The chgnet package calculations with CHGNet 0.3.0 gave the lattice parameter a, shear modulus, elastic constant C13 and Debye temperature of the 10 crystals of space group I4/mmm that contain oxygen tabulated below.

| crystal | a (Å) | shear modulus (GPa) | C13 (GPa) | elastic Debye temperature (K) |
|---|---|---|---|---|
| Bi2TeO2 | 3.9866 | 7.82 | 54 | 113.73 |
| Ba2Fe2Se2OF2 | 4.2412 | 17.11 | 38 | 217.18 |
| Ba2Fe2H2Se2O | 4.2055 | 17.96 | 38 | 227.92 |
| K2La2V3O10 | 3.9466 | 27.69 | 50 | 334.43 |
| Ba2PbO4 | 4.3817 | 31.95 | 65 | 269.74 |
| La2CoO4 | 4.0466 | 35.25 | 66 | 318.82 |
| Ba2SnO4 | 4.2230 | 39.89 | 66 | 323.96 |
| Ba2TiO4 | 4.0538 | 43.38 | 60 | 362.04 |
| Ba2ZrO4 | 4.2521 | 44.22 | 64 | 353.42 |
| Ba2HfO4 | 4.1966 | 45.47 | 68 | 325.47 |

In this table, the shear modulus does not follow the lattice parameter a in any clear way. Similar lattice parameter a does not imply similar shear modulus: Ba2Fe2H2Se2O and Ba2HfO4 have 4.2055 Å and 4.1966 Å but 17.96 GPa and 45.47 GPa. Crystals that contain barium (7 in the table) average 4.2220 Å in lattice parameter a, the remaining ones 3.9933 Å. The largest lattice parameter a belongs to Ba2PbO4 (4.3817 Å), the smallest lattice parameter a to K2La2V3O10 (3.9466 Å).